# Change in volume per atom and distance to the site's neighbours across a set of point defects in crystals that contain titanium

Calculated values of change in volume per atom and distance to the site's neighbours for 14 point defects in crystals that contain titanium are collected in the table. The calculations used PET-OMat-S in UPET 0.3.1.

| crystal | crystal structure | defect | change in volume (%) | mean distance to neighbours (Å) |
|---|---|---|---|---|
| HfTi2NiSi4 | Pm | 25% Mn | -1.42 | 2.629 |
| TiTa3C4 | P4/mmm | V-doped, cell of 32 atoms | -0.47 | 2.200 |
| ZrHfTi2O8 | Imm2 | V-doped, cell of 36 atoms | -0.16 | 1.986 |
| Ti4Bi2O11 | C2/m | Ge-doped, cell of 51 atoms | 0.04 | 2.350 |
| ZrTi4N5 | C2/m | Mo-doped, cell of 30 atoms | 0.23 | 2.201 |
| HfTiO4 | I-4m2 | Ga-doped, −1.6% biaxial strain in the (001) plane, cell of 30 atoms | 0.27 | 2.003 |
| SrTiO3 | cubic perovskite | 25% La | 0.46 | 2.756 |
| Ti3Pd5 | P4/mmm | Zr-doped, cell of 32 atoms | 1.17 | 2.988 |
| TiTaO4 | I4_1md | 25% Mn | 1.22 | 2.154 |
| Ti2CoNiSi2 | Pmn2_1 | 12.5% Hf | 1.48 | 2.763 |
| BaTiB2O6 | R-3 | Sb-doped, cell of 40 atoms | 1.69 | 2.011 |
| PbTiO3 | Cmm2 | Cl-doped, −2.4% biaxial strain in the (110) plane, cell of 40 atoms | 1.90 | 2.369 |
| Ti3AlC2 | P6_3/mmc | 25% B | 2.18 | 2.208 |
| ZrTiO4 | P2/c | Y-doped, cell of 24 atoms | 2.51 | 2.362 |

With 2.51 %, Y-doped ZrTiO4 has the largest change in volume per atom in the table, while HfTi2NiSi4 with 25% Mn has the smallest, -1.42 %. No clear link between the distance to the site's neighbours and the change in volume per atom can be seen here. The distance to the site's neighbours hardly separates Mo-doped ZrTi4N5 (2.201 Å) from Ti3AlC2 with 25% B (2.208 Å). Their change in volume per atom, however, does: 0.23 % for Mo-doped ZrTi4N5 and 2.18 % for Ti3AlC2 with 25% B.